We consider here 9 crystals that contain oxygen, whose formation energy and volume per atom were computed with SevenNet-0+D3(BJ) in SevenNet and are listed in the table that follows. The mean atomic mass requires no calculation, being determined by the composition.

| crystal | mean atomic mass (u) | formation energy (eV/atom) | volume per atom (Å³) |
|---|---|---|---|
| HfO2 (fluorite) | 70 | -3.595 | 10.723 |
| LuAlO3 (R3c) | 50 | -3.460 | 10.057 |
| La2AlGaO6 (R-3) | 47 | -3.138 | 11.403 |
| ScNbO4 (P-4m2) | 34 | -2.967 | 10.467 |
| Na2Si2O5 (Ccc2) | 20 | -2.590 | 13.793 |
| Si3GeO8 (P321) | 24 | -2.534 | 16.111 |
| TiPbO4 (Cmmm) | 53 | -1.961 | 12.298 |
| CsLiTeO4 (I-4) | 47 | -1.535 | 20.546 |
| ZnO (zinc blende) | 41 | -1.474 | 12.147 |

The formation energy and the volume per atom broadly rise together: where the one is higher, the other is usually larger as well. The tendency does not hold for ZnO and Si3GeO8. Although the formation energy of ZnO is higher (-1.474 eV/atom as against -2.534 eV/atom), its volume per atom of 12.147 Å³ is smaller than the 16.111 Å³ of Si3GeO8. Of the crystals in the table, ZnO has the highest formation energy, at -1.474 eV/atom, and HfO2 the lowest, at -3.595 eV/atom.